Formation energy, band gap and mean nearest-neighbour distance in a set of crystals of three elements

The table below lists the formation energy, band gap and mean nearest-neighbour distance of 11 crystals of three elements, as calculated with revPBE+D3(BJ) in SIESTA 5.4.2. The mean atomic mass is obtained from the formula, not from the computational results.

```
crystal   structure  formation energy (eV/atom)  band gap (eV)  mean nearest-neighbour distance (Å)  mean atomic mass (u)
Na3Li2F5       R-3m                       -2.97           7.09                               2.1823                  17.8
Al3AsP2        P3m1                       -0.47           1.29                               2.3634                  36.3
AlInO3          R3c                       -2.27           2.23                               1.9413                  38.0
Al2SeS        P-3m1                       -0.79           1.11                               2.3849                  41.2
Mg4As2Se      P-6m2                       -0.49           0.74                               2.5373                  46.6
AlIn3O6          R3                       -1.89           1.57                               2.0074                  46.7
Ga2SeS        P-3m1                       -0.68           1.24                               2.4254                  62.6
CaZn2As2      P-3m1                       -0.62           0.74                               2.6073                  64.1
Zn3Se2S       I-4m2                       -0.60           1.79                               2.4099                  64.4
In3AsP2        P3m1                       -0.12           0.41                               2.5676                  80.2
In2SeS        P-3m1                       -0.57           0.59                               2.6156                  85.2
```

A larger band gap is usually accompanied by a smaller mean nearest-neighbour distance in this table. Not every crystal fits. Zn3Se2S has a larger band gap than Al3AsP2 (1.79 eV against 1.29 eV), but a larger mean nearest-neighbour distance (2.4099 Å against 2.3634 Å). Replacing one element by its heavier congeners gives Al2SeS 1.11 eV, Ga2SeS 1.24 eV, In2SeS 0.59 eV, and the band gap changes direction along the way.